# Calculated band gaps of crystals that contain hafnium

The following entries cover 9 crystals that contain hafnium. Their band gaps are calculated values, obtained with PW91 in PySCF. The geometries were taken from an earlier relaxation with PBEsol. The mean atomic mass requires no calculation beyond the formula itself.

```
crystal             mean atomic mass (u)  band gap (eV)
Hf2V2SiGe (P4mm)                      93            0.0
ZrHf (P-3m1)                         135            0.0
Sr2HfTiO6 (Amm2)                      50            2.6
SrHf2PbO6 (Fm-3m)                     75            3.2
Sr2ZrHfO6 (Amm2)                      54            3.6
BaSrHfTiO6 (Pmm2)                     55            2.5
BaHf2PbO6 (Pmm2)                      80            3.7
HfNbSi2C4 (P3m1)                      47            0.0
Sr2HfSnO6 (P4/mmm)                    57            2.6
```

The 6 crystals that contain oxygen have a mean band gap of 3.0 eV, against 0.0 eV for the others. The mean atomic mass and the band gap show no clear relation in this table.

With PW91, calculated band gaps are generally smaller than those measured.